### Computed density and mean nearest-neighbour distance across crystals of space group Cm that contain bromine

For 6 crystals of space group Cm that contain bromine, we calculated the density and mean nearest-neighbour distance using PET-OMat-S as implemented in UPET 0.3.1, and the results are collected here. The mean atomic mass is not a calculated result but follows directly from the formula.

```json
[
  {"crystal": "Ca2Si2As2PBr3", "density (g/cm³)": 3.33, "mean atomic mass (u)": 55.7, "mean nearest-neighbour distance (Å)": 2.5465},
  {"crystal": "Ca2Si2As3Br3", "density (g/cm³)": 3.50, "mean atomic mass (u)": 60.1, "mean nearest-neighbour distance (Å)": 2.5706},
  {"crystal": "Rb2Sn4Br5Cl5", "density (g/cm³)": 3.74, "mean atomic mass (u)": 76.4, "mean nearest-neighbour distance (Å)": 2.8214},
  {"crystal": "CsGeBr2Cl", "density (g/cm³)": 3.58, "mean atomic mass (u)": 80.2, "mean nearest-neighbour distance (Å)": 2.7746},
  {"crystal": "Ca4I5Br3", "density (g/cm³)": 3.60, "mean atomic mass (u)": 86.2, "mean nearest-neighbour distance (Å)": 3.0152},
  {"crystal": "Cs2LiSbIBr5", "density (g/cm³)": 3.71, "mean atomic mass (u)": 92.1, "mean nearest-neighbour distance (Å)": 2.8590}
]
```

Among these crystals, Ca4I5Br3 has the largest mean nearest-neighbour distance (3.0152 Å) and Ca2Si2As2PBr3 the smallest (2.5465 Å). As a general tendency, the mean nearest-neighbour distance is larger in crystals whose mean atomic mass is higher. Compare CsGeBr2Cl and Rb2Sn4Br5Cl5: the mean atomic mass is higher for CsGeBr2Cl (80.2 u against 76.4 u), while the mean nearest-neighbour distance of CsGeBr2Cl is smaller (2.7746 Å against 2.8214 Å).